### Calculated density of states near the Fermi level and maximum atomic spin moment for films with (110) faces

For 9 films with (110) faces, the density of states near the Fermi level and maximum atomic spin moment were calculated with RPBE using SIESTA 5.4.2. The results are collected in the following table. The underlying structures are those obtained from an earlier relaxation with PBE.

| crystal | crystal structure | film | DOS within 0.2 eV of the Fermi level (states/eV per atom) | max. spin moment of an atom (μB) |
|---|---|---|---|---|
| MnZnPd2(110) | Pmmm | 4.5 Å | 0.394 | 4.3 |
| CrAu4(110) | I4/m | 9.3 Å | 0.399 | 3.8 |
| Cr3Se4(110) | C2/m | 3.5 Å | 0.490 | 3.8 |
| MnNi2Sn(110) | Heusler | 8.6 Å | 0.643 | 4.1 |
| VPtSi(110) | half-Heusler | 8.2 Å | 0.704 | 2.2 |
| Fe4Ni3(110) | C2/m | 7.9 Å | 1.023 | 2.8 |
| FeNi(110) | P4mm | 7.1 Å | 1.070 | 3.1 |
| NiAu2Pd(110) | P4/mmm | 4.1 Å | 1.342 | 0.8 |
| ZrCrRu2(110) | P4/mmm | 6.7 Å | 1.422 | 3.0 |

The data suggest an inverse link between maximum atomic spin moment and density of states near the Fermi level, in the sense that a lower density of states near the Fermi level is mostly found together with a larger maximum atomic spin moment. Against this tendency, FeNi(110) has a larger maximum atomic spin moment than VPtSi(110) (3.1 μB and 2.2 μB) but a higher density of states near the Fermi level (1.070 states/eV per atom and 0.704 states/eV per atom). Of all crystals listed, MnZnPd2(110) shows the largest maximum atomic spin moment (4.3 μB). At the other end of the range stands NiAu2Pd(110), with 0.8 μB.